### Results: Fermi velocity and density of states near the Fermi level for crystals that contain ruthenium

Below are the Fermi velocity and density of states near the Fermi level for 11 crystals that contain ruthenium. All values are my own calculations, done with PBEsol in FLEUR. The geometries come from an earlier relaxation with r2SCAN.

```
crystal             mean Fermi velocity (×10⁵ m/s)  DOS within 0.2 eV of the Fermi level (states/eV per atom)
GaRu3 (Cu3Au type)                             2.7                                                       1.50
TiTaCuRu (P4mm)                                2.8                                                       0.62
NiRu (R-3m)                                    3.6                                                       1.36
HfTlIrRu (F-43m)                               3.9                                                       0.17
NbAlRu2 (P4/mmm)                               4.4                                                       0.32
RuW3 (P2/m)                                    4.5                                                       0.86
AlGaRu2 (P4/mmm)                               4.5                                                       0.82
AlGaRu2 (Heusler)                              5.0                                                       0.83
IrRu (WC type)                                 5.5                                                       0.89
AlRu (CsCl type)                               5.6                                                       0.79
IrRu (R-3m)                                    6.9                                                       0.91
```

The density of states near the Fermi level and the Fermi velocity do not appear to be related in any clear way here. Of all entries, GaRu3 comes out with the highest density of states near the Fermi level (1.50 states/eV per atom). The lowest density of states near the Fermi level is that of HfTlIrRu, at 0.17 states/eV per atom.